The table lists distance to the site's neighbours and change in volume per atom for 8 point defects in crystals that contain gallium. All values were calculated with SCAN in GPAW.

| crystal | crystal structure | defect | mean distance to neighbours (Å) | change in volume (%) |
|---|---|---|---|---|
| Ga3Ir | P4_2/mnm | 25% Mn | 2.3985 | -1.437 |
| GaInAs2 | P-4m2 | 25% Ge | 2.5399 | 0.091 |
| GaN | wurtzite | 25% Au | 2.1450 | 6.195 |
| GaInSb2 | P3m1 | 25% Sn | 2.7726 | -0.428 |
| Ga2PN | P3m1 | 25% S, −4.5% biaxial strain in the (0001) plane | 2.3450 | 0.953 |
| GaInN2 | Pmn2_1 | 25% S | 2.4373 | 18.843 |
| GaP | I-4m2 | 25% Sn, +2.4% biaxial strain in the (001) plane | 2.5957 | 5.423 |
| GaSb | wurtzite | 25% Ge | 2.6640 | 2.262 |

Sorting by change in volume per atom gives no clear order in the distance to the site's neighbours.